Using VASP 6.6.1 at the PBE+D4 level, we calculated the density and volume per atom of 11 crystals of two elements. The values are listed below. The mean atomic mass needs no calculation, since it follows from the formula alone.

| crystal | structure | density (g/cm³) | volume per atom (Å³) | mean atomic mass (u) |
|---|---|---|---|---|
| BeS | zinc blende | 2.42 | 14.1 | 20.5 |
| ZnS | wurtzite | 4.14 | 19.5 | 48.7 |
| SnSe | zinc blende | 4.39 | 37.4 | 98.8 |
| SnS | Pnma | 5.26 | 23.8 | 75.4 |
| SnSe | Pnma | 5.88 | 27.9 | 98.8 |
| SnSe2 | CdI2 type | 5.99 | 25.6 | 92.2 |
| Fe2O3 | R-3c | 6.13 | 8.7 | 31.9 |
| AlNi3 | Cu3Au type | 7.68 | 11.0 | 50.8 |
| WS2 | P6_3/mmc | 7.83 | 17.5 | 82.7 |
| BiTe | R-3m | 8.73 | 32.0 | 168.3 |
| WF | R3m | 11.65 | 14.4 | 101.4 |

Of the crystals in the table, SnSe (zinc blende) has the largest volume per atom (37.4 Å³) and Fe2O3 the smallest volume per atom (8.7 Å³). There is a general tendency for the volume per atom to rise with the mean atomic mass: a higher mean atomic mass mostly goes with a larger volume per atom.

The trend does not hold everywhere. Compare WF and SnS, with a mean atomic mass of 101.4 u and 75.4 u respectively. Although WF has the higher mean atomic mass, its volume per atom of 14.4 Å³ is smaller than the 23.8 Å³ found for SnS. Of the crystals in the table, 3 contain selenium. Their mean volume per atom is 30.3 Å³, whereas that of the rest is 17.6 Å³.